# Lattice parameter b, lattice parameter a and density across crystals of space group Fddd

Using MACE and MACE-MPA-0+D3(BJ), the lattice parameter b, lattice parameter a and density were calculated for 8 crystals of space group Fddd, as listed in the table below. Keep in mind that the mean atomic mass comes straight from the formula, not from the calculations.

```
crystal    b (Å)  mean atomic mass (u)  a (Å)  density (g/cm³)
Li2SO4      9.22                    16  5.611             2.60
Na2SO4      9.83                    20  5.875             2.65
K3Ca2SbO6   9.86                    35  7.240             3.84
Na2SeO4    10.19                    27  6.100             3.19
Hg2GeO4    10.93                    77  6.666             8.41
Hg2SiO4    10.94                    70  6.546             8.02
Rb2Pd3Se4  11.01                    90  6.314             5.72
Au2SO4     11.57                    70  5.135             6.90
```

In general, where the mean atomic mass is higher, the lattice parameter b is larger too, with some exceptions. It does not hold for Hg2GeO4 and Au2SO4. Here the crystal with the higher mean atomic mass, Hg2GeO4 (77 u against 70 u), is also the one whose lattice parameter b is smaller (10.93 Å against 11.57 Å). The lattice parameter b ranges from 9.22 Å for Li2SO4 up to 11.57 Å for Au2SO4.